We calculated the band gaps of 11 crystals of three elements with PBEsol0, using the unnamed code, and the results are given below. Before these calculations, the crystal structures were relaxed with PBEsol. Unlike the other columns, the mean atomic mass was fixed by the formula alone.

```
crystal           band gap (eV)  mean atomic mass (u)
K4PdPt (R-3m)             1.580                    76
Cs4PdPt (R-3m)            1.631                   139
Rb4PdPt (R-3m)            1.771                   107
Sc4InN5 (R-3m)            2.111                    36
ScInN2 (P3m1)             2.384                    47
Zn3CdTe4 (P-4m2)          2.666                   102
ScGa5N6 (R3)              4.112                    40
ScNbO4 (I-4m2)            4.200                    34
AlGa5N6 (R3)              4.234                    38
NaNbO3 (R3c)              4.778                    33
Sc2Si2O7 (C2/m)           7.187                    23
```

Of all entries, the band gap was largest for Sc2Si2O7 (7.187 eV) and smallest for K4PdPt (1.580 eV). A higher mean atomic mass tended to go with a smaller band gap. One exception was Rb4PdPt: its mean atomic mass was higher than that of K4PdPt (107 u against 76 u), yet its band gap was larger (1.771 eV against 1.580 eV). The band gap varied without a steady direction along K4PdPt 1.580 eV, Rb4PdPt 1.771 eV, Cs4PdPt 1.631 eV, where only one element changed down its group. Averaged over the 3 crystals that contain oxygen, the band gap was 5.388 eV, compared with 2.561 eV for the others.